# Computed band gap, ionisation energy and electron affinity for films that contain silicon

The table lists band gap, ionisation energy and electron affinity for 9 films that contain silicon. We compute all values with rSCAN in VASP. The structures come from an earlier relaxation with r2SCAN, a different method from the one used here.

| crystal | crystal structure | film | band gap (eV) | ionisation energy (eV) | electron affinity (eV) |
|---|---|---|---|---|---|
| Mg2Si(311) | antifluorite | 22.9 Å | 0.191 | 3.90 | 3.7 |
| Si2SnN4(010) | P2_1/m | 7.6 Å | 0.291 | 5.83 | 5.5 |
| Si3Sn(010) | Fmm2 | 19.3 Å, H-capped | 0.594 | 4.46 | 3.9 |
| ZrSiC2(11-20) | R3m | 9.9 Å | 0.948 | 3.74 | 2.8 |
| Si2GeN4(010) | P2_1/m | 5.9 Å | 1.961 | 6.44 | 4.5 |
| HfSiO4(010) | Cmmm | 16.4 Å | 1.994 | 7.38 | 5.4 |
| LaTaSiGeO8(100) | I-4m2 | 10.4 Å | 3.014 | 7.22 | 4.2 |
| SiC(10-10) | wurtzite | 5.4 Å, H-capped | 3.871 | 5.30 | 1.4 |
| SiGeO4(110) | C222_1 | 14.9 Å | 4.896 | 8.67 | 3.8 |

The table shows the band gap mostly following the ionisation energy: higher ionisation energy, larger band gap. Si2SnN4(010) and ZrSiC2(11-20) do not fit the tendency. With the higher ionisation energy (5.83 eV against 3.74 eV), Si2SnN4(010) still has the smaller band gap (0.291 eV against 0.948 eV). Among these crystals, SiGeO4(110) shows the largest band gap (4.896 eV), while Mg2Si(311) shows the smallest (0.191 eV).